Values for electron affinity, minimum direct gap and ionisation energy of 8 films with (11-20) faces come from HSE06@PBE calculations run in GPAW. Relaxation was done separately, with r2SCAN.

| crystal | crystal structure | film | electron affinity (eV) | minimum direct gap (eV) | ionisation energy (eV) |
|---|---|---|---|---|---|
| Al2InAs3(11-20) | P3m1 | 6.2 Å | 4.6 | 1.3 | 5.65 |
| Si3Ge(11-20) | R3m | 15.5 Å, H-capped | 3.4 | 1.4 | 4.86 |
| KBiS2(11-20) | R-3m | 6.2 Å | 3.3 | 1.4 | 4.62 |
| MgZnSeS(11-20) | R3m | 4.0 Å | 3.0 | 4.0 | 7.04 |
| YTeCl(11-20) | P6_3mc | 6.4 Å | 2.8 | 2.6 | 5.43 |
| YTlS2(11-20) | R-3m | 7.9 Å | 2.7 | 2.9 | 5.21 |
| Zn2BeS3(11-20) | P3m1 | 3.7 Å | 2.6 | 4.6 | 7.20 |
| CsClO3(11-20) | R3m | 12.7 Å | 0.8 | 6.9 | 7.38 |

At 6.9 eV, the minimum direct gap of CsClO3(11-20) is the largest here. The minimum direct gap of Al2InAs3(11-20), 1.3 eV, is the smallest. Crystals with a larger minimum direct gap mostly have a smaller electron affinity. Compare MgZnSeS(11-20) and YTeCl(11-20): the minimum direct gap of MgZnSeS(11-20) is larger (4.0 eV against 2.6 eV), while its electron affinity is larger (3.0 eV against 2.8 eV).